# Table of formation energy, volume per atom and density of states near the Fermi level for crystals of two elements

We calculated the formation energy, volume per atom and density of states near the Fermi level of 14 crystals of two elements. The method was LDA, and the program was CP2K. The results are in the table. No calculation was needed for the mean atomic mass. The formula fixed it.

| crystal | structure | mean atomic mass (u) | formation energy (eV/atom) | volume per atom (Å³) | DOS within 0.2 eV of the Fermi level (states/eV per atom) |
|---|---|---|---|---|---|
| GeH4 | Cmcm | 15 | 0.179 | 7.771 | 0.1 |
| CrP | NiAs type | 41 | -0.627 | 11.614 | 0.6 |
| CoSi | P6_3/mmc | 44 | 0.098 | 14.059 | 0.8 |
| Ni3S2 | R32 | 48 | -0.566 | 12.402 | 0.4 |
| AlNi3 | Cu3Au type | 51 | -0.486 | 10.500 | 0.9 |
| Ni3Si | Cu3Au type | 51 | -0.511 | 10.066 | 0.5 |
| TiCu | P4/nmm | 56 | -0.166 | 13.445 | 0.6 |
| CaGe2 | I4/mmm | 62 | -0.342 | 20.869 | 0.4 |
| Zr3Si2 | P4/mbm | 66 | -0.958 | 17.805 | 0.7 |
| GaSe | rock salt | 74 | -0.414 | 19.605 | 0.4 |
| Ga4Ag | P-6m2 | 77 | 0.047 | 16.997 | 0.3 |
| Bi2O3 | P4_2/mcm | 93 | -1.097 | 16.526 | 0.1 |
| Cu2Sn3 | P6_3/mmc | 97 | 0.048 | 19.767 | 0.4 |
| ZrPb | Pnma | 149 | -0.264 | 22.974 | 0.3 |

A larger volume per atom generally went with a higher mean atomic mass. This was a tendency, not a strict rule. CaGe2 went against this. Its volume per atom was larger than that of Bi2O3 (20.869 Å³ against 16.526 Å³). Yet its mean atomic mass was lower: 62 u against 93 u. The mean volume per atom was 10.989 Å³ for the 3 crystals that contain nickel. It was 16.494 Å³ for all other crystals.